# Table of surface energy, band gap and mean nearest-neighbour distance for films that contain oxygen

Below are surface energy, band gap and mean nearest-neighbour distance of 16 films that contain oxygen. All values were calculated with r2SCAN in the unnamed plane-wave code.

| crystal | crystal structure | film | surface energy (J/m²) | band gap (eV) | mean nearest-neighbour distance (Å) |
|---|---|---|---|---|---|
| BaSb2O6(11-20) | P-31m | 8.1 Å | 1.201 | 2.8 | 2.015 |
| MgTiO3(0001) | R-3 | 4.7 Å | 2.071 | 2.5 | 1.810 |
| BaSrZn2S2O2(010) | Amm2 | 5.8 Å | 0.819 | 2.4 | 2.193 |
| SrZnO2(010) | Pnma | 6.6 Å | 1.082 | 2.1 | 2.046 |
| Mg2ZnCdO4(010) | Amm2 | 16.0 Å | 1.026 | 1.3 | 1.966 |
| MgNiO3(0001) | R-3 | 18.0 Å | 0.997 | 1.1 | 1.879 |
| MgZnO2(10-10) | R-3m | 5.2 Å | 1.925 | 1.0 | 1.911 |
| V2Mn2O7(010) | C2/m | 4.3 Å | 0.833 | 1.0 | 1.771 |
| ScIn2Cu3O6(010) | C2/m | 14.8 Å | 1.069 | 0.8 | 1.898 |
| Sr3SiO(001) | Pnma | 7.0 Å | 0.603 | 0.3 | 2.597 |
| RuWO4(100) | Cmmm | 6.8 Å | 1.416 | 0.0 | 1.888 |
| Y2BiO2(100) | I4/mmm | 3.9 Å | 0.937 | 0.0 | 2.360 |
| IrO2(110) | I4_1/amd | 8.2 Å | 1.818 | 0.0 | 1.923 |
| Zr3O2(10-11) | R-3c | 9.2 Å | 1.768 | 0.0 | 2.189 |
| InMoO4(010) | Cmmm | 10.2 Å | 0.830 | 0.0 | 1.987 |
| TiIr2WO8(010) | Immm | 9.7 Å | 1.760 | 0.0 | 1.922 |

In this set, band gap does not follow mean nearest-neighbour distance in any clear way.